Elastic constant C11, Young's modulus and elastic constant C44 of crystals of space group P4/nmm, computed values

The elastic constant C11, Young's modulus and elastic constant C44 of the 7 crystals of space group P4/nmm in the following table are calculated values, obtained with MACE-MPA-0 as implemented in MACE. The mean atomic mass listed in the table is not a result of the calculations but follows directly from the chemical formula.

| crystal | mean atomic mass (u) | C11 (GPa) | Young's modulus (GPa) | C44 (GPa) |
|---|---|---|---|---|
| SrTiN2 | 40.9 | 152.3 | 109.7 | 45.54 |
| ZrSiSe | 66.1 | 247.2 | 189.1 | 84.93 |
| TiNiSi | 44.9 | 204.8 | 191.3 | 70.96 |
| TaSiP | 80.0 | 253.7 | 233.4 | 89.78 |
| ZrSiS | 50.5 | 287.0 | 263.1 | 109.35 |
| ZrSiO | 45.1 | 333.5 | 284.1 | 107.69 |
| ZrHfN2 | 74.4 | 426.9 | 329.4 | 103.55 |

There is a general tendency for the elastic constant C44 to be higher in crystals whose elastic constant C11 is higher. The tendency does not hold for every pair. ZrHfN2 has the higher elastic constant C11 (426.9 GPa against 287.0 GPa for ZrSiS), yet its elastic constant C44 of 103.55 GPa is lower than that of ZrSiS, at 109.35 GPa. The series ZrSiO 107.69 GPa, ZrSiS 109.35 GPa, ZrSiSe 84.93 GPa shows no steady trend in the elastic constant C44 down the group. The elastic constant C44 is highest for ZrSiS, at 109.35 GPa, and lowest for SrTiN2, at 45.54 GPa.